## Calculated band gaps for crystals that contain silicon

We calculated the band gaps of 11 crystals that contain silicon with LDA in ABINIT, and the table collects the results. The structures used here had first been relaxed with PBE. Unlike the other columns, the mean atomic mass comes directly from the formula, not from the calculations.

| crystal | mean atomic mass (u) | band gap (eV) |
|---|---|---|
| TiCoNiSi6 (I4mm) | 37.11 | 0.00 |
| SiGeO4 (Fmmm) | 27.45 | 3.74 |
| Si3N4 (I-43d) | 20.04 | 3.92 |
| HfSi (Cmmm) | 103.29 | 0.00 |
| Si3N4 (P6_3/m) | 20.04 | 4.07 |
| Si3CO8 (C2) | 18.69 | 5.60 |
| SiC (zinc blende) | 20.05 | 1.34 |
| SiSnC2 (P6_3mc) | 42.70 | 1.58 |
| RuSi (CsCl type) | 64.58 | 0.00 |
| BaZrSi3O9 (P-6c2) | 32.63 | 4.52 |
| SnSiO4 (F-43m) | 35.13 | 2.67 |

A larger band gap tends to go with a lower mean atomic mass in this table. BaZrSi3O9 and Si3N4 (I-43d) go against this tendency: BaZrSi3O9 has the larger band gap (4.52 eV against 3.92 eV), yet its mean atomic mass, 32.63 u, is higher than that of Si3N4 (I-43d), 20.04 u. The 4 crystals that contain oxygen have a mean band gap of 4.13 eV, the others one of 1.56 eV.

A band gap from LDA is typically smaller than the measured one.